### Crystals that contain indium: volume per atom, Young's modulus and elastic constant C11

For 10 crystals that contain indium, we calculated the volume per atom, Young's modulus and elastic constant C11 with PBE+D3, using CP2K 2026.2. The results are collected in the table that follows.

| crystal | volume per atom (Å³) | Young's modulus (GPa) | C11 (GPa) |
|---|---|---|---|
| LiIn2AgSe4 (I-4) | 26.87 | 36.08 | 51 |
| AlInAsP (P3m1) | 24.52 | 85.88 | 112 |
| AlInBi2 (R3m) | 36.00 | 47.03 | 66 |
| LiIn2AgTe4 (I-4) | 33.13 | 34.24 | 45 |
| Li3In (Fm-3m) | 17.77 | 36.88 | 32 |
| GaInS2 (P6_3mc) | 24.17 | 54.11 | 88 |
| GaInAsN (P3m1) | 19.48 | 83.02 | 128 |
| In2TeSe (R3m) | 33.30 | 32.55 | 56 |
| GaIn2Sb3 (P3m1) | 33.91 | 56.88 | 76 |
| In2SeS (P-6m2) | 28.55 | 38.64 | 67 |

The Young's modulus and the elastic constant C11 are broadly linked, in that crystals with a higher Young's modulus mostly show a higher elastic constant C11. One exception is Li3In. Its Young's modulus of 36.88 GPa is higher than the 32.55 GPa of In2TeSe, but its elastic constant C11, at 32 GPa, is lower than that of In2TeSe, at 56 GPa. The Young's modulus ranges from 32.55 GPa for In2TeSe up to 85.88 GPa for AlInAsP. It is worth keeping in mind that such calculations cannot tell whether every one of these crystals can be produced. Some of them are known only from theory.